**Calculated lattice parameter c and lattice thermal conductivity at 300 K for crystals of space group I-42m**

The lattice parameter c and lattice thermal conductivity at 300 K given below were computed for 8 crystals of space group I-42m at the PBEsol level, with GPAW used for all runs.

```
crystal     c (Å)  lattice thermal conductivity at 300 K (W/(m K))
Si7Ge      10.936                                             48.4
Si7Sn      11.120                                             33.6
MgGa2Se4   11.617                                              8.3
Al4SbAs3   11.585                                             37.5
MgAl2Se4   11.723                                              9.3
Al4As3P    11.260                                             43.8
Al4Sb2AsP  11.740                                             28.8
Si7C       10.233                                             75.2
```

Lattice thermal conductivity at 300 K and lattice parameter c run roughly against each other: the crystals with a higher lattice thermal conductivity at 300 K mostly have a smaller lattice parameter c. Exceptions exist, such as Al4Sb2AsP compared with MgGa2Se4. The lattice thermal conductivity at 300 K of Al4Sb2AsP (28.8 W/(m K)) is higher than that of MgGa2Se4 (8.3 W/(m K)), but its lattice parameter c (11.740 Å) is larger than 11.617 Å. Averaged over the 3 crystals that contain silicon, the lattice thermal conductivity at 300 K comes to 52.4 W/(m K), while the other crystals give a mean of 25.5 W/(m K).